**A comparison of band gaps across crystals of space group R3c**

Here we consider 7 crystals of space group R3c and report their band gaps, which were calculated at the WC level with GPAW 26.7.0. The geometries were taken from an earlier relaxation with PBEsol. The mean atomic mass simply reflects the formula of each crystal and is not a calculated result.

| crystal | mean atomic mass (u) | band gap (eV) |
|---|---|---|
| CaHgI3 | 124.27 | 0.000 |
| SiSnS3 | 48.59 | 0.829 |
| ScInO3 | 41.55 | 2.827 |
| YScO3 | 36.37 | 4.571 |
| ScGaO3 | 32.54 | 3.876 |
| LiNbO3 | 29.57 | 3.463 |
| ScAlO3 | 23.99 | 4.697 |

In most cases, a crystal with a larger band gap than another has a lower mean atomic mass. An example of an exception is provided by YScO3 and LiNbO3. The band gap is larger for YScO3 (4.571 eV) than for LiNbO3 (3.463 eV), but the mean atomic mass is higher for YScO3, at 36.37 u against 29.57 u. The largest band gap in the table belongs to ScAlO3 (4.697 eV), and the smallest to CaHgI3 (0.000 eV).